### Values of maximum atomic spin moment and gap between filled and empty levels for point defects in crystals that contain nitrogen

Here you'll find 6 point defects in crystals that contain nitrogen. For each, the maximum atomic spin moment and gap between filled and empty levels were calculated with PBEsol+D3(BJ) in GPAW. These calculations start from structures that were relaxed with PBE beforehand.

| crystal | crystal structure | defect | max. spin moment of an atom (μB) | gap between filled and empty levels (eV) |
|---|---|---|---|---|
| Al6C3N2 | R-3m | C vacancy (4-fold site), cell of 32 atoms | 0.0 | 0.04 |
| Ge5SnN8 | R-3m | 20% Ga | 0.1 | 0.00 |
| GaAlN2 | R3m | Pb-doped, cell of 28 atoms | 0.1 | 0.00 |
| Si3N4 | P6_3/m | S-doped, cell of 28 atoms | 0.1 | 0.39 |
| Si3Ge3N8 | C2 | Si vacancy (site 1 of 2), cell of 27 atoms | 0.2 | 0.00 |
| LiH2N | Fddd | 25% Si | 0.2 | 0.36 |

In this table, the gap between filled and empty levels and the maximum atomic spin moment don't seem to be related in any clear way.